We calculated the volume per atom and density of 19 crystals that contain oxygen at the PBE level with VASP. The values are listed in the table below. Unlike the other columns, the mean atomic mass is obtained from the formula alone and not from the calculations.

```
crystal     structure  mean atomic mass (u)  volume per atom (Å³)  density (g/cm³)
Sn4Bi2O        P6/mmm                129.83                 30.87              7.0
IrO              R-3m                104.11                 11.13             15.5
Sr4Ta2O        P4/nmm                104.05                 29.98              5.8
La2O           P4/mbm                 97.94                 27.62              5.9
InBiO2           P3m1                 88.95                 17.17              8.6
SrTa2O5          Cmmm                 66.19                 12.65              8.7
MgSn2O3         P-4m2                 51.62                 17.02              5.0
Zn2SbO3        P6/mmm                 50.09                 12.54              6.6
HfVO4           F-43m                 48.90                 10.30              7.9
Ni3O            Im-3m                 48.02                 11.30              7.1
ScNb2O3          Cmmm                 46.46                 14.15              5.5
Fe2O            Pn-3m                 42.56                 13.05              5.4
Na2MgSb2O6        R-3                 37.25                 14.00              4.4
SnSiO4           Cmmm                 35.13                 10.20              5.7
MgSnO4         P4/mmm                 34.50                 11.34              5.1
Na2ZrO2         P-3m1                 33.84                 15.44              3.6
Mg2ZnO3         P-4m2                 27.00                 11.35              4.0
Mn2SiO6         Fm-3m                 26.00                  9.75              4.4
AlBO2              Cc                 17.45                 10.58              2.7
```

Crystals with a higher mean atomic mass generally also have a higher density, although the trend is not without exceptions. Sr4Ta2O and HfVO4 depart from this trend: Sr4Ta2O has the higher mean atomic mass (104.05 u against 48.90 u), yet its density is lower (5.8 g/cm³ against 7.9 g/cm³). The volume per atom is 29.98 Å³ for Sr4Ta2O and 10.30 Å³ for HfVO4. This difference outweighs the heavier atoms of Sr4Ta2O, which is why Sr4Ta2O is the less dense crystal, density being the ratio of mean atomic mass to volume per atom. IrO shows the highest density of all entries, 15.5 g/cm³. At the other end of the range lies AlBO2, with 2.7 g/cm³. IrO and Sr4Ta2O have almost the same mean atomic mass (104.11 u and 104.05 u) but clearly different values of density (15.5 g/cm³ and 5.8 g/cm³).

Calculations with PBE generally overestimate volumes slightly, which leads to densities somewhat below the measured ones.